Crystals of space group Imm2 that contain nitrogen compared by minimum optical phonon frequency and maximum zone-centre phonon frequency without LO shift

This table gives calculated values of the minimum optical phonon frequency and maximum zone-centre phonon frequency without LO shift for 14 crystals of space group Imm2 that contain nitrogen, obtained with PET-OMat-S in UPET.

| crystal | min. optical phonon at Γ (cm⁻¹) | max. phonon at Γ, no LO shift (cm⁻¹) |
|---|---|---|
| ZrTi2Nb2N5 | −93.8 | 556.2 |
| YGaInN3 | −193.2 | 546.4 |
| B3P2N | 303.1 | 963.2 |
| TiNbVN3 | −65.7 | 579.3 |
| TiTaNbN3 | −80.2 | 565.2 |
| ZrHfCr3N5 | −91.9 | 609.0 |
| HfTiWN3 | −128.0 | 624.6 |
| Hf2NbCN2 | 116.9 | 623.5 |
| HfTiMoN3 | −113.0 | 618.8 |
| Hf2MoCN2 | 111.9 | 658.5 |
| AlIn2As2N | 30.9 | 408.2 |
| Sb3N5 | 109.3 | 810.9 |
| TiTa5C3N3 | 128.8 | 758.2 |
| Ta2W2CN3 | 135.9 | 680.4 |

The minimum optical phonon frequency is highest for B3P2N (303.1 cm⁻¹) and lowest for YGaInN3 (−193.2 cm⁻¹). As a rule, a higher minimum optical phonon frequency goes with a higher maximum zone-centre phonon frequency without LO shift, though not in every case. AlIn2As2N and HfTiWN3 run against this tendency. Although the minimum optical phonon frequency of AlIn2As2N is higher, 30.9 cm⁻¹ as against −128.0 cm⁻¹, its maximum zone-centre phonon frequency without LO shift (408.2 cm⁻¹) is lower than that of HfTiWN3 (624.6 cm⁻¹). Of the crystals in the table, 4 contain carbon. Their mean minimum optical phonon frequency is 123.4 cm⁻¹, against −32.2 cm⁻¹ for the remaining crystals. Where a phonon frequency in the table is negative, it is to be read as imaginary, and the structure is then not stable in this form. A calculated result does not establish that a crystal can be made, and some of the crystals considered here exist only on paper.